This table holds calculated values of the work function, mean nearest-neighbour distance and band gap for 16 films that contain gallium. The calculations were done in VASP at the PBEsol level.

| crystal | crystal structure | film | work function (eV) | mean nearest-neighbour distance (Å) | band gap (eV) |
|---|---|---|---|---|---|
| Ga2In3N5(110) | – | 8 Å, Ga at the surface | 5.305 | 2.154 | 0.000 |
| V4GaS8(001) | F-43m | 14.3 Å | 5.170 | 2.256 | 0.000 |
| AlGaNi2(110) | – | 8 Å, Ga at the surface | 4.849 | 2.435 | 0.000 |
| Ga2BiP(110) | – | 9 Å, P at the surface | 4.763 | 2.484 | 0.000 |
| GaIn2Sb3(100) | I-4m2 | 6.8 Å | 4.596 | 2.744 | 0.000 |
| Al2Ga3N5(110) | – | 8 Å, Al at the surface | 4.539 | 1.990 | 0.000 |
| TiGa3(100) | – | 8 Å, Ga at the surface | 4.439 | 2.663 | 0.000 |
| GaSb(100) | I-4m2 | 5.4 Å | 4.422 | 2.884 | 0.000 |
| ScTaAlGa(110) | Pmm2 | 9.4 Å | 4.372 | 2.731 | 0.000 |
| Al5Ga2Cu7(11-20) | – | 10 Å, Ga at the surface | 4.326 | 2.478 | 0.000 |
| GaAu(001) | – | 9 Å, Ga at the surface | 4.298 | 2.607 | 0.000 |
| LiGaPd2(110) | Heusler | 4.2 Å | 4.223 | 2.585 | 0.000 |
| GaIn2Sb2As(010) | Imm2 | 11.4 Å | 4.208 | 2.752 | 0.000 |
| Al4GaCo(001) | – | 13 Å, Ga at the surface | 4.168 | 2.539 | 0.000 |
| ScNbGa2Sb2(010) | Amm2 | 5.9 Å | 4.148 | 2.787 | 0.000 |
| GaIn(001) | – | 9 Å, Ga at the surface | 3.994 | 2.975 | 0.000 |

For the mean nearest-neighbour distance, the two extremes are GaIn(001), at 2.975 Å, and Al2Ga3N5(110), at 1.990 Å. Crystals with a larger mean nearest-neighbour distance mostly have a smaller work function, although this is a tendency rather than a strict rule. Not every pair follows this. Although GaSb(100) has a larger mean nearest-neighbour distance than Al4GaCo(001) (2.884 Å against 2.539 Å), its work function is larger (4.422 eV against 4.168 eV).